**Calculated surface energy, ionisation energy, mean nearest-neighbour distance and minimum direct gap for films that contain lanthanum**

Take 11 films that contain lanthanum. Their surface energy, ionisation energy, mean nearest-neighbour distance and minimum direct gap were worked out with PBEsol in VASP, and that is what the table shows.

| crystal | crystal structure | film | surface energy (J/m²) | ionisation energy (eV) | mean nearest-neighbour distance (Å) | minimum direct gap (eV) |
|---|---|---|---|---|---|---|
| La2Si3N4O3(100) | P-42_1m | 7.8 Å | 2.23 | 3.90 | 1.75 | 1.748 |
| La2SO6(001) | C2/c | 11.9 Å | 0.79 | 4.91 | 1.85 | 4.101 |
| LaNbO4(001) | I4_1/a | 11.5 Å | 0.73 | 6.90 | 1.95 | 3.964 |
| LaGaO3(11-20) | R-3c | 8.3 Å | 1.08 | 6.24 | 2.02 | 2.792 |
| LaLuCO(11-20) | R3m | 3.6 Å | 1.12 | 2.48 | 2.17 | 0.396 |
| LaCuSeO(100) | P4/nmm | 4.0 Å | 0.74 | 4.03 | 2.33 | 1.134 |
| NaLaO2(001) | I4_1/amd | 5.7 Å | 0.52 | 3.31 | 2.34 | 2.110 |
| LaCuTeO(100) | P4/nmm | 6.2 Å | 0.69 | 3.08 | 2.40 | 0.848 |
| La2SO2(11-20) | P-3m1 | 6.0 Å | 1.00 | 4.03 | 2.42 | 2.373 |
| La2SeO2(11-20) | P-3m1 | 6.1 Å | 0.89 | 4.00 | 2.44 | 2.089 |
| LiLaSb2(100) | P4/nmm | 6.5 Å | 1.00 | 3.31 | 2.88 | 0.456 |

Of all the crystals here, the ionisation energy is highest for LaNbO4(001) (6.90 eV) and lowest for LaLuCO(11-20) (2.48 eV). The minimum direct gap and the ionisation energy go the same way on the whole, in that the larger the one, the higher the other, as a rule rather than without fail. The tendency does not hold for every pair. NaLaO2(001) has the larger minimum direct gap (2.110 eV against 1.134 eV for LaCuSeO(100)), yet its ionisation energy of 3.31 eV is lower than that of LaCuSeO(100), at 4.03 eV.